# Crystals of three elements and their calculated volume per atom and minimum direct gap

The table below gives the volume per atom and minimum direct gap of 10 crystals of three elements. I calculated all values with PBE+D3(BJ) in GPAW.

```
crystal	volume per atom (Å³)	minimum direct gap (eV)
ZrSn3Se8 (P-3m1)	25.22	0.8
ZrSeS (P2_1/m)	23.09	0.5
LiAsBr4 (C2/m)	26.26	2.2
AuHO (Aem2)	12.65	0.4
PtSO (R3m)	16.85	1.3
W4SeS7 (P3m1)	17.68	1.4
MgSn2O3 (Cmm2)	17.09	1.3
Hf4Se7S (Cm)	23.88	0.4
WMo3S8 (Pm)	17.50	1.2
PSeS (C2/m)	20.67	0.6
```

LiAsBr4 has the largest volume per atom in the table, at 26.26 Å³, while AuHO has the smallest, at 12.65 Å³. No clear trend links the minimum direct gaps in the table to the volumes per atom.